Listed: 8 films with (010) faces that contain sulfur, with their mean nearest-neighbour distance and surface energy from PET-OMAD-S calculations in UPET 0.3.1.

| crystal | crystal structure | film | mean nearest-neighbour distance (Å) | surface energy (J/m²) |
|---|---|---|---|---|
| Ge5Te3S2(010) | Cm | 8.0 Å | 2.582 | 0.29 |
| ZnCd3Se2S2(010) | Cm | 6.2 Å | 2.422 | 0.36 |
| Zn2SeS(010) | Cm | 7.8 Å | 2.304 | 0.43 |
| Zn2CdSe2S(010) | Cm | 8.1 Å | 2.358 | 0.37 |
| Pt2TeS(010) | P2_1/m | 5.7 Å | 2.373 | 0.90 |
| Cu2GeS3(010) | Cc | 5.6 Å | 2.220 | 0.43 |
| FeSbS(010) | P2_1/c | 11.7 Å | 2.262 | 1.02 |
| Hg2SeS(010) | Cm | 10.6 Å | 2.513 | 0.16 |

The surface energy tends to be lower where the mean nearest-neighbour distance is larger. Pt2TeS(010) and Zn2SeS(010) go against this. Pt2TeS(010) has the larger mean nearest-neighbour distance (2.373 Å against 2.304 Å), yet its surface energy is higher: 0.90 J/m² against 0.43 J/m². The 4 crystals that contain selenium have a mean surface energy of 0.33 J/m², the others one of 0.66 J/m².